## Calculated band gap and maximum atomic spin moment of crystals that contain oxygen

The table lists 7 crystals that contain oxygen with their band gap and maximum atomic spin moment. All values were calculated with HSE06 in the unnamed plane-wave code.

| crystal | band gap (eV) | max. spin moment of an atom (μB) |
|---|---|---|
| VSnO4 (Cmmm) | 2.7 | 0.9 |
| MnCu3O4 (Fmmm) | 0.0 | 3.5 |
| Ba2SrFe3O9 (P-3m1) | 0.0 | 3.7 |
| MnO (P4_2/mmc) | 0.0 | 4.3 |
| GdGaO3 (C2/m) | 4.7 | 6.9 |
| GdGa3O6 (C2/m) | 4.4 | 6.9 |
| GdGaO3 (R3c) | 5.6 | 6.9 |

Crystals with a larger band gap mostly have a larger maximum atomic spin moment as well. VSnO4 and Ba2SrFe3O9 break the tendency. With 2.7 eV, VSnO4 has a larger band gap than Ba2SrFe3O9, which has 0.0 eV. Yet the maximum atomic spin moment of VSnO4, 0.9 μB, is smaller than that of Ba2SrFe3O9, 3.7 μB.